### Minimum direct gaps of crystals that contain silicon, a worked exercise

The minimum direct gaps of 14 crystals that contain silicon appear in the table that follows. They come from calculations with PW91, carried out in Quantum ESPRESSO. The crystal structures had been relaxed beforehand with PBEsol. The mean atomic mass listed here is fixed by the formula and is not part of the computed data.

| crystal | structure | minimum direct gap (eV) | mean atomic mass (u) |
|---|---|---|---|
| SiGe5 | P3m1 | 0.24 | 65.2 |
| Ti2Pt2SiGe | R3m | 1.21 | 97.8 |
| HfSiC2 | P3m1 | 1.22 | 57.6 |
| Si4Ge | R-3m | 1.28 | 37.0 |
| TiSiC2 | P3m1 | 1.38 | 25.0 |
| SiGe | zinc blende | 1.53 | 50.4 |
| SiC | R3m | 2.99 | 20.0 |
| SiC | P6_3mc | 3.38 | 20.0 |
| Si3N4 | I-43d | 4.28 | 20.0 |
| TiSi2O6 | C222 | 4.30 | 22.2 |
| Si2CN4 | Aea2 | 4.40 | 17.7 |
| Si3N4 | P6_3/m | 4.56 | 20.0 |
| Si2GeO6 | C222 | 4.73 | 25.0 |
| SiO2 | C222_1 | 5.70 | 20.0 |

As a general tendency, where the mean atomic mass is higher, the minimum direct gap is smaller. Compare Si2GeO6 with SiC (R3m). The mean atomic mass of Si2GeO6 is higher (25.0 u against 20.0 u), while its minimum direct gap is larger (4.73 eV against 2.99 eV). Of all the crystals listed, SiO2 has the largest minimum direct gap (5.70 eV) and SiGe5 the smallest (0.24 eV). The 3 crystals that contain oxygen have a mean minimum direct gap of 4.91 eV, while the others average 2.41 eV.